Table of gap between filled and empty levels, change in volume per atom and distance to the site's neighbours for point defects in crystals that contain oxygen

For 12 point defects in crystals that contain oxygen, we calculated the gap between filled and empty levels, change in volume per atom and distance to the site's neighbours with r2SCAN, using the unnamed code. The results are collected in the table below.

| crystal | crystal structure | defect | gap between filled and empty levels (eV) | change in volume (%) | mean distance to neighbours (Å) |
|---|---|---|---|---|---|
| PbTiO3 | P4mm | Sb-doped, +2% biaxial strain in the (001) plane, cell of 40 atoms | 0.000 | −1.02 | 1.9941 |
| Cu2O | Pn-3m | H-doped, cell of 24 atoms | 0.000 | −3.74 | 1.6094 |
| MgAl2O4 | Imma | Zn-doped, cell of 28 atoms | 0.000 | 1.77 | 2.0440 |
| LaAlO3 | Imma | Ge-doped, cell of 40 atoms | 0.000 | 0.36 | 1.8803 |
| Sr2NiTeO6 | I4/m | La-doped, cell of 50 atoms | 0.000 | 0.85 | 2.6234 |
| BaSnO3 | cubic perovskite | 8.33% S | 0.772 | 6.52 | 2.3696 |
| SrTiO3 | cubic perovskite | Ge-doped, cell of 40 atoms | 2.313 | −0.99 | 1.9114 |
| YCuO2 | R-3m | La-doped, cell of 28 atoms | 2.901 | 2.47 | 2.4199 |
| SrLu2O4 | Cmcm | Ca-doped, cell of 28 atoms | 3.463 | −1.29 | 2.4981 |
| La2O3 | Ia-3 | Lu-doped, cell of 40 atoms | 3.659 | −1.66 | 2.2853 |
| ZnAl2O4 | spinel | Ga-doped, cell of 56 atoms | 4.647 | 0.59 | 1.9777 |
| Y2Si2O7 | C2/m | Sc-doped, cell of 33 atoms | 5.459 | −2.34 | 2.1282 |

In this table, the gap between filled and empty levels and the distance to the site's neighbours show no clear relation.